**Minimum direct gaps for a set of crystals of four elements**

The table below lists the minimum direct gaps of 10 crystals of four elements, as calculated with G0W0@PBE in VASP. The calculations were performed on structures previously relaxed with PBE. Unlike the other columns, the mean atomic mass is obtained from the formula alone and was not calculated.

| crystal | structure | minimum direct gap (eV) | mean atomic mass (u) |
|---|---|---|---|
| BaZr2PbO6 | Pmm2 | 4.7 | 62.3 |
| SrHfAl2O6 | Imm2 | 6.0 | 41.6 |
| ZrTiSn2O6 | Amm2 | 2.3 | 47.3 |
| Al2Ga3InP6 | Pm | 2.2 | 47.0 |
| ScGaIn2O6 | P-6m2 | 3.0 | 44.0 |
| Sr2TiGeO6 | Fm-3m | 4.4 | 39.2 |
| Ba2NbAlO6 | P4/mmm | 2.3 | 49.1 |
| ZrHfSnO6 | P3m1 | 4.2 | 53.8 |
| ZrHfGeO6 | P3m1 | 3.4 | 48.7 |
| Cs2NaBiF6 | Fm-3m | 7.9 | 61.2 |

No clear relation between the minimum direct gap and the mean atomic mass can be seen in this table. The minimum direct gap ranges from 2.2 eV for Al2Ga3InP6 to 7.9 eV for Cs2NaBiF6.

These calculations say nothing about whether each crystal can be made. Some of the crystals considered exist only on paper.